This page collects calculated volume per atom and lattice parameter b for 8 crystals of space group Pnma that contain copper. The calculations used MACE-MPA-0 in MACE.

```json
[
  {"crystal": "CuBiTe2", "volume per atom (Å³)": 30.567, "b (Å)": 4.460},
  {"crystal": "CuSbSe2", "volume per atom (Å³)": 24.493, "b (Å)": 4.045},
  {"crystal": "YCu", "volume per atom (Å³)": 21.948, "b (Å)": 4.577},
  {"crystal": "TaCuS3", "volume per atom (Å³)": 20.636, "b (Å)": 3.495},
  {"crystal": "CuAsS", "volume per atom (Å³)": 20.084, "b (Å)": 3.839},
  {"crystal": "CuPSe", "volume per atom (Å³)": 19.690, "b (Å)": 3.675},
  {"crystal": "MgCuP", "volume per atom (Å³)": 15.058, "b (Å)": 3.832},
  {"crystal": "CuBiO2", "volume per atom (Å³)": 15.032, "b (Å)": 3.582}
]
```

YCu has the largest lattice parameter b here (4.577 Å). TaCuS3 has the smallest (3.495 Å). Where the lattice parameter b is larger, the volume per atom is usually larger too. The tendency does not hold for MgCuP compared with TaCuS3. MgCuP has the larger lattice parameter b, 3.832 Å against 3.495 Å. Its volume per atom of 15.058 Å³ is still smaller than the 20.636 Å³ of TaCuS3.